Lattice parameter c, elastic constant C12 and volume per atom for a set of crystals of space group R3 that contain oxygen

The unnamed code was used to compute the lattice parameter c, elastic constant C12 and volume per atom of 16 crystals of space group R3 that contain oxygen with r2SCAN. The table collects the results.

\begin{tabular}{lrrr}
\hline
crystal & c (Å) & C12 (GPa) & volume per atom (Å³) \\
\hline
AlGa3O6 & 13.325 & 182.45 & 9.344 \\
HfZn2SiO6 & 13.495 & 180.70 & 9.952 \\
Y2AlGaO6 & 12.818 & 179.71 & 10.558 \\
Ga3InO6 & 13.686 & 178.03 & 10.347 \\
AlGa2InO6 & 13.627 & 173.06 & 10.079 \\
MgHfAl2O6 & 13.268 & 168.50 & 9.703 \\
Sc2AlInO6 & 14.001 & 168.12 & 11.079 \\
MgZnSi2O6 & 13.680 & 160.24 & 8.866 \\
MgZnGe2O6 & 13.819 & 155.36 & 9.784 \\
Al3BiO6 & 13.391 & 152.33 & 9.984 \\
Mg2SiGeO6 & 13.625 & 150.26 & 9.221 \\
Sc2AlBiO6 & 14.427 & 149.76 & 11.904 \\
MgSc2HfO6 & 14.216 & 145.81 & 11.576 \\
MgZnSn2O6 & 14.100 & 141.93 & 11.346 \\
Lu2MgHfO6 & 14.383 & 136.20 & 12.415 \\
LiTaNbAgO6 & 13.906 & 67.02 & 11.624 \\
\hline
\end{tabular}

The elastic constant C12 ranges from 67.02 GPa for LiTaNbAgO6 up to 182.45 GPa for AlGa3O6. As a rule, the elastic constant C12 goes down as the lattice parameter c goes up. It is a tendency, not a law. The tendency does not hold for Ga3InO6 and Al3BiO6. With 13.686 Å against 13.391 Å, Ga3InO6 has the larger lattice parameter c, but with 178.03 GPa against 152.33 GPa, its elastic constant C12 is higher. On average, the elastic constant C12 is 178.31 GPa for the 4 crystals that contain gallium, and 148.02 GPa for the others.

Keep in mind that a calculated crystal is not always a real one. These results do not show whether each can be made, and some exist only on paper.